The table below lists the elastic constant C33, transverse speed of sound, mean nearest-neighbour distance and band gap of 11 crystals that contain potassium, all calculated with PBEsol in VASP 6.6.1.

| crystal | structure | C33 (GPa) | transverse speed of sound (km/s) | mean nearest-neighbour distance (Å) | band gap (eV) |
|---|---|---|---|---|---|
| KHgAs3O6 | R3 | 57.4 | 1.356 | 1.88 | 1.48 |
| KGaO2 | R-3m | 238.7 | 3.576 | 2.19 | 3.26 |
| KZn4As3 | P4/mmm | 48.5 | 1.819 | 2.63 | 0.00 |
| KICl2 | R-3m | 12.9 | 1.066 | 2.76 | 2.10 |
| KCuTe | P6_3/mmc | 36.5 | 2.124 | 2.88 | 0.66 |
| K3Cu3Sb2 | R-3m | 42.9 | 1.637 | 2.90 | 1.16 |
| K2Ag2TeSe | P4mm | 42.3 | 1.628 | 3.00 | 0.51 |
| KSn2AsBr2 | P-6m2 | 62.1 | 1.681 | 3.07 | 0.00 |
| K3BrCl2 | I4/mmm | 41.0 | 2.003 | 3.13 | 4.67 |
| KYTe2 | R-3m | 47.3 | 1.987 | 3.17 | 1.13 |
| K5ICl4 | R-3m | 24.4 | 1.970 | 3.17 | 3.53 |

At one end of the range stands KGaO2, whose transverse speed of sound of 3.576 km/s is the highest in the table, and at the other end KICl2, with 1.066 km/s. No evident connection between the mean nearest-neighbour distance and the transverse speed of sound emerges from these data.